## Volume per atom and formation energy of crystals of space group R32

The table lists the volume per atom and formation energy of 13 crystals of space group R32, calculated with SevenNet-0 in SevenNet. Mean atomic masses come from the formulas, not from the calculations.

| crystal | volume per atom (Å³) | formation energy (eV/atom) | mean atomic mass (u) |
|---|---|---|---|
| MgSiO3 | 8.84 | -2.6243 | 20.1 |
| MgGeO3 | 9.97 | -2.1022 | 29.0 |
| CaAl2SnO6 | 10.26 | -2.5155 | 30.9 |
| CeAl2PbO6 | 11.07 | -2.6676 | 49.7 |
| BaAl2SnO6 | 11.48 | -2.3320 | 40.6 |
| MgSnO3 | 11.72 | -2.1102 | 38.2 |
| Na3LiTa4O12 | 11.94 | -2.6856 | 49.6 |
| KNb2CuO6 | 12.39 | -2.0847 | 38.4 |
| Co5Mo3 | 12.70 | 0.0310 | 72.8 |
| CoNi2Rh3 | 12.75 | 0.0736 | 80.8 |
| SrSc2HfO6 | 12.93 | -3.2758 | 45.2 |
| Cu5Sn | 13.64 | 0.0364 | 72.7 |
| Nb3Pt2Mo3 | 16.70 | -0.3836 | 119.6 |

Crystals with a larger volume per atom mostly have a higher mean atomic mass as well. One exception is KNb2CuO6 compared with CeAl2PbO6: a larger volume per atom (12.39 Å³ against 11.07 Å³), but a lower mean atomic mass (38.4 u against 49.7 u). With one element replaced by the next in its group, the volume per atom goes up each time: MgSiO3 8.84 Å³, MgGeO3 9.97 Å³, MgSnO3 11.72 Å³. Calculations like these leave open whether all the crystals can be made. Some of them exist only on paper.